# Computed Fermi velocity and density of states near the Fermi level for a set of crystals of space group P4/mmm

With GPAW 26.7.0, the Fermi velocity and density of states near the Fermi level were computed at the PBE level for 8 crystals of space group P4/mmm, which are collected in the following table. The geometries are those obtained from an earlier relaxation with PBEsol. The mean atomic mass listed in the table follows from the formula of each crystal rather than from the computed results.

```
crystal  mean Fermi velocity (×10⁵ m/s)  mean atomic mass (u)  DOS within 0.2 eV of the Fermi level (states/eV per atom)
Al2CoRu                           4.097                 53.49                                                      0.532
TiTaC2                            7.013                 63.21                                                      0.293
Al2PBr                            9.133                 41.21                                                      0.359
TiZn2Pd                           3.450                 71.26                                                      0.808
TiTaSi2                           4.197                 71.25                                                      0.575
TiTaGe2                           4.110                 93.52                                                      0.583
Ga2PBr                            7.689                 62.58                                                      0.326
HgPbTeS                           6.599                141.86                                                      0.342
```

A tendency is seen for the density of states near the Fermi level to be lower where the Fermi velocity is higher. An exception to this tendency is Al2PBr: its Fermi velocity is higher than that of TiTaC2 (9.133 ×10⁵ m/s against 7.013 ×10⁵ m/s), yet its density of states near the Fermi level is higher (0.359 states/eV per atom against 0.293 states/eV per atom). For the series TiTaC2 7.013 ×10⁵ m/s, TiTaSi2 4.197 ×10⁵ m/s, TiTaGe2 4.110 ×10⁵ m/s, where only one element changes down its group, the Fermi velocity is found to decrease monotonically.